Calculated density of states near the Fermi level, volume per atom, density and formation energy of crystals of four elements

Calculations with r2SCAN in VASP 6.6.1 gave the density of states near the Fermi level, volume per atom, density and formation energy listed here for 12 crystals of four elements.

```
crystal      structure  DOS within 0.2 eV of the Fermi level (states/eV per atom)  volume per atom (Å³)  density (g/cm³)  formation energy (eV/atom)
Zr2HfNb2N5         R3m                                                        0.3                  11.4             8.98                      −1.670
Ba2AuSbSe4        Pmmm                                                        0.2                  31.7             5.96                      −1.046
SrMnAuAs2        I-4m2                                                        0.3                  22.1             7.37                      −0.721
Al3NiCuPt         P4mm                                                        0.3                  13.0             8.46                      −0.647
TaMoCN           P-6m2                                                        0.5                  10.8            11.69                      −0.551
ZnCu2PbS4        I-42m                                                        0.2                  20.6             5.31                      −0.482
InAuPd2Sn         P3m1                                                        0.4                  19.4            11.01                      −0.407
ZrNbW2C4          C2/m                                                        0.2                  11.2            11.12                      −0.404
MgScInC          P-6m2                                                        0.5                  18.8             4.32                      −0.276
Ti2Cu5AgMo2       P4mm                                                        0.4                  14.1             8.41                       0.080
Ti2Cu5AgW2        P4mm                                                        0.4                  14.1            10.43                       0.135
In4BSb4As         R-3m                                                        0.5                  24.7             6.95                       0.214
```

A larger volume per atom tended to go with a lower density. A counterexample was SrMnAuAs2 compared with MgScInC. Its volume per atom of 22.1 Å³ exceeded the 18.8 Å³ of MgScInC, but its density of 7.37 g/cm³ was higher than the 4.32 g/cm³ of MgScInC. SrMnAuAs2 was denser than MgScInC although it had the larger volume per atom, because its atoms were heavier on average (97.87 u against 49.02 u).